## Mean nearest-neighbour distance and density for crystals that contain sodium

The table holds calculated mean nearest-neighbour distance and density. It covers 10 crystals that contain sodium. The method is LAK, and the program is VASP. The column of mean atomic mass comes from the chemical formula alone.

| crystal | mean nearest-neighbour distance (Å) | mean atomic mass (u) | density (g/cm³) |
|---|---|---|---|
| Na2MgSe2 (P-4m2) | 2.76 | 45.6 | 2.7 |
| NaYO2 (R-3m) | 2.36 | 36.0 | 4.3 |
| Na3Sb (P6_3/mmc) | 3.10 | 47.7 | 2.7 |
| NaCNO (R3m) | 1.50 | 16.3 | 2.0 |
| Na2AlBC2 (P-6m2) | 2.13 | 18.0 | 2.4 |
| Cs2NaLaCl6 (Fm-3m) | 2.93 | 64.0 | 3.3 |
| Na2Se (antifluorite) | 2.91 | 41.7 | 2.7 |
| NaLaTi2O6 (P4/mmm) | 2.10 | 35.4 | 4.9 |
| NaMgAs (P4/nmm) | 2.76 | 40.7 | 2.9 |
| Cs2NaAlCl6 (Fm-3m) | 2.65 | 52.8 | 3.3 |

- The mean nearest-neighbour distance ranges from 1.50 Å for NaCNO to 3.10 Å for Na3Sb.
- A larger mean nearest-neighbour distance tends to go with a higher mean atomic mass.
- Compare Na2Se with Cs2NaAlCl6. The mean nearest-neighbour distance of Na2Se, 2.91 Å, is larger than the 2.65 Å of Cs2NaAlCl6. The mean atomic mass of Na2Se, 41.7 u, is lower than the 52.8 u of Cs2NaAlCl6. This goes against the tendency.
- Cs2NaLaCl6 and Na2Se are close in mean nearest-neighbour distance (2.93 Å and 2.91 Å). They are far apart in mean atomic mass (64.0 u and 41.7 u).

Some crystals in this set exist only on paper. Calculations of this kind cannot tell which ones can be made.